## Calculated electron affinity, band gap and ionisation energy of single layers

This table holds the electron affinity, band gap and ionisation energy that I calculated for 9 single layers. The calculations were done with TPSS in VASP. The geometries had been relaxed with rev-vdW-DF2 before I ran these calculations.

```
crystal   electron affinity (eV)  band gap (eV)  ionisation energy (eV)
CoCl2                       5.59           0.99                     6.6
CrBr3                       4.62           1.87                     6.5
TlAuI4                      5.20           0.81                     6.0
WMoS4                       4.08           1.78                     5.9
GeSn3O4                     2.56           2.91                     5.5
Sb2Se3                      4.37           0.87                     5.2
GeS                         3.28           1.69                     5.0
SnSb2Te4                    4.23           0.66                     4.9
WTe2                        3.63           1.12                     4.7
```

The largest electron affinity in the table belongs to CoCl2 (5.59 eV), the smallest to GeSn3O4 (2.56 eV). On the whole, a higher ionisation energy goes with a larger electron affinity in this table. GeSn3O4 and SnSb2Te4 are an exception. GeSn3O4 has the higher ionisation energy (5.5 eV against 4.9 eV). Yet its electron affinity is smaller, at 2.56 eV against 4.23 eV.